Crystals of space group C2: formation energy, density, volume per atom and band gap

The table below lists the formation energy, density, volume per atom and band gap of 18 crystals of space group C2, all calculated with PBE in SIESTA.

| crystal | formation energy (eV/atom) | density (g/cm³) | volume per atom (Å³) | band gap (eV) |
|---|---|---|---|---|
| Ti7CrCN3 | -1.1398 | 4.85 | 12.58 | 0.000 |
| GaIn10Sn | 0.0204 | 6.73 | 27.48 | 0.000 |
| TaAlAs | -0.2148 | 9.43 | 16.61 | 0.000 |
| In3As2P | -0.2397 | 5.04 | 28.83 | 0.000 |
| Ga4In4Sb3As3P2 | -0.2023 | 5.07 | 28.47 | 0.000 |
| Ti2Cr6CN3 | -0.5545 | 6.09 | 10.50 | 0.000 |
| CuAuSi4Sn4 | 0.1923 | 6.49 | 21.68 | 0.000 |
| Si2SnSe6 | -0.3090 | 4.18 | 28.61 | 0.584 |
| Cu4SiCS6 | -0.1399 | 3.67 | 18.35 | 0.785 |
| LaTa2AlS8 | -1.1115 | 4.64 | 23.38 | 0.899 |
| SiGeSn2S8 | -0.3756 | 3.08 | 26.74 | 1.411 |
| AlGa2InP4 | -0.4155 | 3.74 | 22.50 | 1.573 |
| HfMoO5 | -2.6479 | 6.68 | 12.59 | 1.834 |
| CaZn2O3 | -1.9593 | 4.35 | 13.93 | 1.839 |
| ZnSi2SnO7 | -2.0936 | 4.53 | 11.75 | 2.754 |
| LaYTa2O8 | -3.3108 | 7.44 | 13.35 | 3.992 |
| SiCO4 | -1.9179 | 2.18 | 13.20 | 4.527 |
| YScSi2O7 | -3.1815 | 3.67 | 12.41 | 4.549 |

As a general trend, a crystal with a higher formation energy tends to have a smaller band gap. Compare Cu4SiCS6 with Ti7CrCN3. The formation energy is -0.1399 eV/atom for Cu4SiCS6 and -1.1398 eV/atom for Ti7CrCN3, so Cu4SiCS6 has the higher formation energy, but its band gap is larger: 0.785 eV against 0.000 eV.

A further exception is Si2SnSe6, which has a higher formation energy than Ti2Cr6CN3 (-0.3090 eV/atom compared with -0.5545 eV/atom) but a larger band gap (0.584 eV compared with 0.000 eV). Of the crystals listed, CuAuSi4Sn4 has the highest formation energy (0.1923 eV/atom) and LaYTa2O8 the lowest (-3.3108 eV/atom). The mean formation energy is -2.5185 eV/atom among the 6 crystals that contain oxygen and -0.3742 eV/atom among those that do not.